**Table of lattice parameter b and mean nearest-neighbour distance for crystals of space group Pbcn that contain oxygen**

This table collects calculated lattice parameter b and mean nearest-neighbour distance for 8 crystals of space group Pbcn that contain oxygen, obtained with LDA in CP2K.

| crystal | b (Å) | mean nearest-neighbour distance (Å) |
|---|---|---|
| La2O3 | 6.128 | 2.37 |
| SnO2 | 5.691 | 2.01 |
| Y2O3 | 5.677 | 2.20 |
| In2O3 | 5.502 | 2.13 |
| TiO2 | 5.441 | 1.86 |
| Sc2O3 | 5.259 | 2.04 |
| Ga2O3 | 4.994 | 1.93 |
| Al2O3 | 4.765 | 1.85 |

- The mean nearest-neighbour distance and the lattice parameter b tend to rise together across the table.
- In2O3 has a larger mean nearest-neighbour distance than SnO2, 2.13 Å against 2.01 Å. Its lattice parameter b is nevertheless smaller, 5.502 Å against 5.691 Å.
- La2O3 has the largest mean nearest-neighbour distance in the set, 2.37 Å, while Al2O3 has the smallest mean nearest-neighbour distance, 1.85 Å.
- The mean nearest-neighbour distance grows steadily along Al2O3 1.85 Å, Ga2O3 1.93 Å, In2O3 2.13 Å, where one element moves down its group.